For 10 single layers, we calculated ionisation energy, electron affinity and band gap with rSCAN as implemented in GPAW, and the results are collected below. The structures used here had already been relaxed with r2SCAN+D3(BJ).

```
crystal  ionisation energy (eV)  electron affinity (eV)  band gap (eV)
AlCl3                      8.33                   2.064          6.265
YCl3                       8.80                   3.283          5.518
GaSe                       6.12                   3.564          2.557
GaTe                       5.57                   3.750          1.819
SiS2                       5.91                   3.850          2.059
MoS2                       6.20                   4.467          1.736
BiClO                      7.74                   4.574          3.167
Hf3Se5S                    6.05                   4.992          1.058
Bi2Se3                     6.22                   5.025          1.196
ZrHfSe4                    5.97                   5.101          0.874
```

For the band gap, the extremes are AlCl3 (6.265 eV) and ZrHfSe4 (0.874 eV). On the whole, a crystal with a larger band gap usually has a smaller electron affinity.

The tendency does not hold for BiClO and GaTe. The band gap is 3.167 eV for BiClO and 1.819 eV for GaTe, while the electron affinity is 4.574 eV and 3.750 eV respectively, so the electron affinity of BiClO is larger. A mean band gap of 4.983 eV holds for the 3 crystals that contain chlorine, while the rest average 1.614 eV.